Cohesive energies for a set of crystals that contain copper

For 7 crystals that contain copper, the cohesive energies were calculated with RPA@HF, using VASP 6.6.1, and are given below. All crystals were taken in structures that had already been relaxed with HSE06. The mean atomic mass was obtained from the formula of each crystal, not from the calculations.

| crystal | mean atomic mass (u) | cohesive energy (eV/atom) |
|---|---|---|
| AlCuS2 (R-3m) | 39 | 3.8 |
| GaCuO2 (R-3m) | 41 | 4.0 |
| Cu3P (ReO3 type) | 55 | 2.8 |
| AlCuO2 (R-3m) | 31 | 5.0 |
| CaCu2Se2 (P-3m1) | 65 | 3.4 |
| GaCuS2 (R-3m) | 49 | 3.2 |
| CaCu2S2 (P-3m1) | 46 | 3.7 |

The cohesive energy ranged from 2.8 eV/atom for Cu3P to 5.0 eV/atom for AlCuO2. Where the mean atomic mass was higher, the cohesive energy was usually lower. The tendency did not hold for GaCuO2 and AlCuS2. GaCuO2 had a mean atomic mass of 41 u and a cohesive energy of 4.0 eV/atom, while AlCuS2 had 39 u and 3.8 eV/atom, so the higher mean atomic mass came with the higher cohesive energy.